The values of formation energy, density, minimum direct gap and volume per atom in this table are calculated, not measured. They come from LDA runs in CP2K for 10 crystals that contain cadmium.

```json
[
  {"crystal": "Cd3SO6 (P2_1/m)", "formation energy (eV/atom)": -1.34, "density (g/cm³)": 6.2, "minimum direct gap (eV)": 0.174, "volume per atom (Å³)": 12.55},
  {"crystal": "CdS (NiAs type)", "formation energy (eV/atom)": -0.55, "density (g/cm³)": 6.1, "minimum direct gap (eV)": 0.481, "volume per atom (Å³)": 19.79},
  {"crystal": "MgZn2CdO4 (P3m1)", "formation energy (eV/atom)": -1.75, "density (g/cm³)": 5.5, "minimum direct gap (eV)": 0.509, "volume per atom (Å³)": 12.57},
  {"crystal": "Cd2Sn2AsP3 (C2)", "formation energy (eV/atom)": -0.07, "density (g/cm³)": 5.2, "minimum direct gap (eV)": 0.266, "volume per atom (Å³)": 25.02},
  {"crystal": "ZnCd5SeS5 (P2)", "formation energy (eV/atom)": -0.68, "density (g/cm³)": 5.0, "minimum direct gap (eV)": 0.873, "volume per atom (Å³)": 23.82},
  {"crystal": "Zn2Cd2SeS3 (P3m1)", "formation energy (eV/atom)": -0.71, "density (g/cm³)": 5.0, "minimum direct gap (eV)": 0.571, "volume per atom (Å³)": 22.14},
  {"crystal": "In2CdS4 (spinel)", "formation energy (eV/atom)": -0.73, "density (g/cm³)": 5.0, "minimum direct gap (eV)": 1.174, "volume per atom (Å³)": 22.44},
  {"crystal": "KCdCO3F (P-6m2)", "formation energy (eV/atom)": -1.91, "density (g/cm³)": 4.1, "minimum direct gap (eV)": 1.836, "volume per atom (Å³)": 13.40},
  {"crystal": "KCdCClO3 (P-6m2)", "formation energy (eV/atom)": -1.66, "density (g/cm³)": 3.7, "minimum direct gap (eV)": 1.392, "volume per atom (Å³)": 15.65},
  {"crystal": "MgCdCl4 (C2/m)", "formation energy (eV/atom)": -1.63, "density (g/cm³)": 3.5, "minimum direct gap (eV)": 3.729, "volume per atom (Å³)": 22.24}
]
```

Sorting by minimum direct gap roughly sorts by density in the opposite direction. The match is not exact. Compare CdS with Cd2Sn2AsP3. The minimum direct gap of CdS is larger, at 0.481 eV versus 0.266 eV. Its density, at 6.1 g/cm³ versus 5.2 g/cm³, is higher all the same. Averaged over the 5 crystals that contain sulfur, the density is 5.5 g/cm³. Averaged over all others, it is 4.4 g/cm³.